**Bulk modulus, longitudinal speed of sound and Poisson's ratio in crystals that contain sodium**

Calculations with PET-OMAD-S+D3(BJ) in UPET 0.3.1 give the bulk modulus, longitudinal speed of sound and Poisson's ratio of the 10 crystals that contain sodium shown in the table.

| crystal | bulk modulus (GPa) | longitudinal speed of sound (km/s) | Poisson's ratio |
|---|---|---|---|
| NaAlSi2N4 (I-4) | 190.08 | 9.429 | 0.322 |
| NaTaO3 (P4/mbm) | 148.64 | 6.453 | 0.198 |
| NaVSeS (P-6m2) | 79.66 | 5.655 | 0.229 |
| NaLi3VInO6 (P1) | 62.31 | 5.189 | 0.316 |
| Na4SrCaV8O24 (P422) | 47.75 | 5.113 | 0.260 |
| Na4VInO6 (Cm) | 49.85 | 4.770 | 0.315 |
| NaTaSeS (P-6m2) | 83.29 | 4.563 | 0.239 |
| Na3LiVInO6 (P1) | 46.31 | 4.343 | 0.373 |
| Na2Li2VInO6 (Cm) | 42.98 | 4.303 | 0.366 |
| NaInCd2Se4 (I-42m) | 44.55 | 3.344 | 0.409 |

Of the crystals listed, NaAlSi2N4 has the highest bulk modulus (190.08 GPa) and Na2Li2VInO6 the lowest bulk modulus (42.98 GPa). In most cases the bulk modulus is higher where the longitudinal speed of sound is higher. NaLi3VInO6 departs from this: its longitudinal speed of sound is higher than that of NaTaSeS (5.189 km/s against 4.563 km/s), yet its bulk modulus is lower (62.31 GPa against 83.29 GPa).